### Crystals that contain lead compared by band gap and density

The table lists the band gap and density of 13 crystals that contain lead, calculated with r2SCAN in the unnamed plane-wave code.

```
crystal             band gap (eV)  density (g/cm³)
PbF2 (rutile)                4.04             6.64
Nb3Pb (Pm-3n)                0.00            10.52
PbTe (rock salt)             1.09             7.97
PbSe (P6_3/mmc)              1.48             6.60
PbS (P6_3/mmc)               1.73             6.13
PbSe2 (I4/mcm)               0.25             7.41
PbO2 (I4_1/amd)              0.17             8.27
CsPbI2Br (P4/mmm)            1.75             4.66
Pb2B (P6_3/mmc)              0.00             9.45
PbSe (CsCl type)             0.00             8.89
PbTe (R3m)                   1.10             7.96
Pb2O (Pn-3m)                 0.00             9.01
CaPb3 (Cu3Au type)           0.00             9.22
```

The band gap and the density tend to move in opposite directions: a larger band gap usually comes with a lower density. The tendency does not hold for PbF2 and PbS. Although PbF2 has a larger band gap (4.04 eV against 1.73 eV), its density is higher than that of PbS (6.64 g/cm³ against 6.13 g/cm³).